# Lattice parameter a and density for a set of crystals of space group I4_1/a

For 6 crystals of space group I4_1/a, the table gives the lattice parameter a and density as obtained from PET-OMat-S+D3(BJ) calculations carried out with UPET 0.3.1. The mean atomic mass is simply obtained from the formula, whereas the other values come from the calculations.

```
crystal  a (Å)  density (g/cm³)  mean atomic mass (u)
HfTiO4   4.948             7.58                    48
ZrGeO4   4.894             5.96                    38
ZrHfO4   5.073             8.27                    56
GeSnS4   5.132             3.75                    53
TiGeO4   4.722             5.32                    31
HfGeO4   4.870             8.40                    53
```

The largest lattice parameter a in the table belongs to GeSnS4 (5.132 Å), the smallest to TiGeO4 (4.722 Å). There is a general tendency in the table for the mean atomic mass to be higher when the lattice parameter a is larger. An exception is found in HfTiO4 and HfGeO4, where the crystal with the larger lattice parameter a, HfTiO4 (4.948 Å against 4.870 Å), has the lower mean atomic mass, 48 u against 53 u. Only one element differs between the members of the series TiGeO4 4.722 Å, ZrGeO4 4.894 Å, HfGeO4 4.870 Å, moving down a group, and the lattice parameter a goes up at some steps and down at others.